This file covers 14 point defects in crystals that contain oxygen. Their maximum shift of a host atom and maximum atomic spin moment are results of calculations with r2SCAN in the unnamed plane-wave code, not measured values.

| crystal | crystal structure | defect | max. shift of a host atom (Å) | max. spin moment of an atom (μB) |
|---|---|---|---|---|
| Al3InO6 | R3 | Al vacancy (site 1 of 3), cell of 39 atoms | 0.48 | 0.49 |
| TiO2 | P4_2/mnm | Ti vacancy, cell of 47 atoms | 0.44 | 1.03 |
| MgZnSn2O6 | R3 | Zn-on-Sn antisite (site 2 of 2), cell of 40 atoms | 0.07 | 0.23 |
| La2O3 | C2/m | La vacancy, −2.4% biaxial strain in the (10-10) plane, cell of 29 atoms | 0.89 | 0.67 |
| ZrHf3O8 | I-42m | Hf vacancy (site 2 of 2), cell of 47 atoms | 0.22 | 0.75 |
| Ba2CoO4 | Pnma | O interstitial, cell of 29 atoms | 0.68 | 2.91 |
| MnHgO3 | cubic perovskite | Hg-on-Mn antisite, cell of 40 atoms | 0.11 | 2.42 |
| CoPdO2 | R-3m | Co-on-Pd antisite, cell of 28 atoms | 0.07 | 2.34 |
| MgNiO3 | R-3 | H interstitial, cell of 41 atoms | 0.36 | 0.85 |
| Y2O3 | R-3c | Li interstitial, cell of 31 atoms | 0.34 | 0.08 |
| ZnCdO2 | Cm | Zn vacancy, +3% biaxial strain in the (10-10) plane, cell of 35 atoms | 0.60 | 0.29 |
| ScAlO3 | R3c | Al vacancy, cell of 39 atoms | 0.38 | 0.51 |
| MgZnO2 | P-4m2 | Zn vacancy, cell of 31 atoms | 0.24 | 0.31 |
| CrPb2O5 | C2/m | Pb interstitial, cell of 33 atoms | 0.64 | 0.69 |

Within the table, the maximum atomic spin moment is largest for the O interstitial in Ba2CoO4, at 2.91 μB, and smallest for the Li interstitial in Y2O3, at 0.08 μB. Within the present data, the maximum shift of a host atom gives little indication of the maximum atomic spin moment. The mean maximum atomic spin moment is 0.28 μB for the 3 crystals that contain zinc and 1.16 μB for the rest of the table.